On the volume per atom, density, density of states near the Fermi level and formation energy of crystals that contain zirconium

The table that follows gives calculated values of volume per atom, density, density of states near the Fermi level and formation energy for 19 crystals that contain zirconium. All calculations were run in SIESTA with revPBE.

```
crystal	volume per atom (Å³)	density (g/cm³)	DOS within 0.2 eV of the Fermi level (states/eV per atom)	formation energy (eV/atom)
Zr2GeSn (P3m1)	24.92	6.23	0.7	0.0022
ZrTaGe2 (R-3m)	19.72	8.79	0.6	-0.3040
Zr2InNiAu (Cmmm)	19.45	9.44	0.6	-0.5040
ZrPt (CsCl type)	18.97	12.53	1.1	-0.9326
ZrCu (R-3m)	18.44	6.97	1.1	0.1922
ZrCu (Cmcm)	17.92	7.17	1.0	-0.1012
ZrCu (Cm)	17.89	7.18	1.1	-0.1071
ZrTi2PdSi4 (Pm)	16.27	5.18	0.6	-0.5941
ZrTi2PtSi4 (Pm)	16.25	6.31	0.6	-0.6036
ZrNbSi4 (Amm2)	16.16	5.08	0.5	-0.4950
ZrTaSi4 (Amm2)	16.12	6.60	0.5	-0.4343
ZrTiSi4 (Amm2)	15.85	4.39	0.2	-0.5819
ZrV3Si2Ge2 (Pm)	15.53	5.95	0.9	-0.2971
ZrTaC2 (P4/mmm)	12.12	10.14	0.3	-0.8121
Zr2Nb2WC5 (R-3m)	11.89	8.55	0.3	-0.5978
Zr2Nb2MoC5 (R-3m)	11.88	7.33	0.3	-0.6137
ZrHfNbN3 (Imm2)	11.79	9.50	0.3	-1.5422
ZrNbN2 (P-6m2)	11.58	7.61	0.4	-1.4401
ZrTiN2 (R-3m)	11.06	6.27	0.4	-1.7592
```

Where the volume per atom is larger, the density of states near the Fermi level is usually higher too. Counter to this trend, the volume per atom of ZrTiSi4 (15.85 Å³) is larger than that of ZrNbN2 (11.58 Å³), and yet the density of states near the Fermi level of ZrTiSi4 (0.2 states/eV per atom) is lower than that of ZrNbN2 (0.4 states/eV per atom). In the case of ZrTaGe2 and ZrCu (Cm), the trend fails as well. With 19.72 Å³, the volume per atom of ZrTaGe2 is larger than that of ZrCu (Cm) (17.89 Å³), whereas the density of states near the Fermi level of ZrTaGe2, at 0.6 states/eV per atom, is lower than the 1.1 states/eV per atom of ZrCu (Cm).